### Computed cohesive energy and bulk modulus of elemental crystals

We run the unnamed code with LDA on 8 elemental crystals and report their calculated cohesive energy and bulk modulus in the table.

| crystal | structure | cohesive energy (eV/atom) | bulk modulus (GPa) |
|---|---|---|---|
| Hf | Im-3m | 7.38 | 115 |
| Ti | bcc | 6.37 | 120 |
| Sc | P6_222 | 4.77 | 56 |
| Ge | Fmmm | 4.40 | 80 |
| As | Cmce | 3.94 | 36 |
| Bi | Pmma | 3.45 | 54 |
| Ga | Cmcm | 3.42 | 58 |
| Mg | R-3m | 1.76 | 40 |

A higher bulk modulus tends to go with a higher cohesive energy in this set. One exception involves Ga and As. The bulk modulus of Ga is higher (58 GPa against 36 GPa), but its cohesive energy is lower (3.42 eV/atom against 3.94 eV/atom). Hf shows the highest cohesive energy in the table (7.38 eV/atom), while Mg shows the lowest (1.76 eV/atom).